# Substitution energy and change in volume per atom of point defects in crystals that contain antimony

The table lists substitution energy and change in volume per atom for 9 point defects in crystals that contain antimony. All values were calculated with PET-OMAD-S in UPET.

| crystal | crystal structure | defect | substitution energy (eV) | change in volume (%) |
|---|---|---|---|---|
| Ga3Sb2As | P3m1 | S-doped, +3% biaxial strain in the (0001) plane, cell of 24 atoms | -0.45 | -1.31 |
| PdSb | NiAs type | Pb-doped, cell of 32 atoms | 0.26 | 0.37 |
| CdSnSb2 | R3m | Al-doped, cell of 28 atoms | -0.04 | -1.40 |
| Al2Ga5Sb7 | Imm2 | Si-doped, cell of 28 atoms | 0.77 | -0.30 |
| In6SbP5 | Cm | Sn-doped, cell of 36 atoms | 1.35 | 1.81 |
| K2AgBiSb2 | P-4m2 | Hf-doped, cell of 24 atoms | -1.54 | -2.49 |
| Cd6SnSb | P4/mmm | Al-doped, cell of 32 atoms | 0.28 | -1.21 |
| GaInSb2 | Cm | Cd-doped, cell of 24 atoms | 0.42 | -0.40 |
| AlGaSbP | R3m | Zn-doped, cell of 28 atoms | 0.44 | -0.55 |

Sn-doped In6SbP5 has the largest change in volume per atom in the table, at 1.81 %. Hf-doped K2AgBiSb2 has the smallest, at -2.49 %. Where the substitution energy is higher, the change in volume per atom is usually larger as well. The trend is not followed by Zn-doped AlGaSbP and Pb-doped PdSb. The substitution energy of Zn-doped AlGaSbP is higher (0.44 eV, against 0.26 eV for Pb-doped PdSb), while the change in volume per atom of Zn-doped AlGaSbP, at -0.55 %, is smaller than the 0.37 % of Pb-doped PdSb.